# Worked example: density of states near the Fermi level and work function of films with (010) faces

Here are 14 films with (010) faces together with their density of states near the Fermi level and work function. These values are calculated, not measured: the method is vdW-DF-cx, and the program is SIESTA. Keep in mind that the geometries come from an earlier relaxation with PBEsol.

| crystal | crystal structure | film | DOS within 0.2 eV of the Fermi level (states/eV per atom) | work function (eV) |
|---|---|---|---|---|
| NbVS4(010) | Cmmm | 4.1 Å | 1.2 | 5.3 |
| Si2Ge2SnC(010) | Imm2 | 7.7 Å | 0.4 | 4.9 |
| NiSi(010) | Pmmn | 11.4 Å | 0.3 | 4.8 |
| PdPtSi2(010) | P2_1/m | 7.1 Å | 0.4 | 4.8 |
| CoNiRu(010) | Pmm2 | 12.5 Å | 1.4 | 4.6 |
| Pd5PtGe3(010) | Amm2 | 5.8 Å | 0.3 | 4.6 |
| TiPdSi2(010) | P2_1/m | 5.3 Å | 0.6 | 4.4 |
| Nb5Mn3Cr2(010) | – | 11 Å, Cr at the surface | 1.1 | 4.3 |
| TaV2MoC4(010) | C2/m | 7.5 Å | 0.6 | 4.3 |
| AuPdSn8(010) | C222 | 11.5 Å | 0.4 | 4.0 |
| FeNiB(010) | Ima2 | 5.0 Å | 0.9 | 3.8 |
| HfTiSi2(010) | Pmc2_1 | 15.3 Å | 0.6 | 3.7 |
| Al4RuMo(010) | Cmmm | 12.7 Å | 0.6 | 3.7 |
| TiTaSi2(010) | P-6m2 | 7.3 Å | 0.8 | 3.3 |

If we sort the crystals by work function, the density of states near the Fermi level values come out in no recognisable order.